# Lattice parameter c and band gap on the k-point mesh of selected crystals of space group P-31c that contain fluorine

The table below lists lattice parameter c and band gap on the k-point mesh for 16 crystals of space group P-31c that contain fluorine, calculated with PBE+U in VASP. A gap below 0.1 eV counts as zero. Mean atomic mass is fixed by composition and is listed for reference, not as a result.

```
crystal	mean atomic mass (u)	c (Å)	gap on the k-point mesh (eV)
AlTlNiF6	44.9	8.741	3.93
CrAgPdF6	42.3	8.997	0.47
LiCrCoF6	25.8	9.001	3.53
ZnTlCoF6	49.2	9.040	0.00
VCdAgF6	42.8	9.352	1.87
LiCdNiF6	32.4	9.636	2.32
CdFeCuF6	38.4	9.669	0.15
CdNiCuF6	38.7	9.702	0.00
LiVCdF6	31.6	9.727	2.61
LiNiPbF6	43.0	9.885	0.00
LiCrHgF6	41.5	9.941	2.56
CrAgPbF6	53.5	9.944	2.60
LiVHgF6	41.4	9.948	1.46
SrCrCuF6	35.2	10.230	0.59
SrMgMnF6	31.2	10.411	4.15
LiCrPbF6	42.2	10.623	3.73
```

- The lattice parameter c of LiCrPbF6 is the largest in the set (10.623 Å), and that of AlTlNiF6 is the smallest (8.741 Å).
- Sorted by lattice parameter c, the band gap on the k-point mesh values are scattered without a clear pattern.
- The lattice parameter c of LiNiPbF6 (9.885 Å) is close to that of CrAgPbF6 (9.944 Å). Their band gap on the k-point mesh values, 0.00 eV and 2.60 eV, are not.
- For the 3 entries that contain lead, the average lattice parameter c comes to 10.151 Å, and for the remainder to 9.569 Å.